Table of formation energy and mean nearest-neighbour distance for crystals of space group R3m

Calculations with PBEsol in the unnamed plane-wave code supply the formation energy and mean nearest-neighbour distance of the 11 crystals of space group R3m shown below. The mean atomic mass given in the table is determined by the composition alone and does not derive from the calculations.

```
crystal     formation energy (eV/atom)  mean nearest-neighbour distance (Å)  mean atomic mass (u)
ZrSnTe3                        −0.3886                                 2.85                   119
In2BiSb                        −0.0062                                 2.85                   140
MgCd3Te4                       −0.4923                                 2.80                   109
GaInBiSb                        0.0145                                 2.75                   129
Zr2AuIrSn2                     −0.7755                                 2.70                   135
Ge4Sn5Pb                        0.1089                                 2.64                   109
Hf3Ge5Sn2                       0.3084                                 2.62                   114
Al4GaBiAs4                     −0.2883                                 2.48                    69
Ga5Sb3P2                       −0.1594                                 2.47                    78
GaBSb2                          0.2939                                 2.37                    81
Hf6NbC4N3                      −1.2988                                 2.25                    90
```

In general, a larger mean nearest-neighbour distance is accompanied by a higher mean atomic mass, though the relation is not strict. The tendency does not hold for Al4GaBiAs4 and Hf6NbC4N3. With a mean nearest-neighbour distance of 2.48 Å, Al4GaBiAs4 lies above Hf6NbC4N3 at 2.25 Å, yet the mean atomic mass of Al4GaBiAs4 is lower, with 69 u against 90 u. ZrSnTe3 and Zr2AuIrSn2 also run counter to the general trend: with 2.85 Å against 2.70 Å, ZrSnTe3 has the larger mean nearest-neighbour distance, while its mean atomic mass (119 u) is lower than that of Zr2AuIrSn2 (135 u).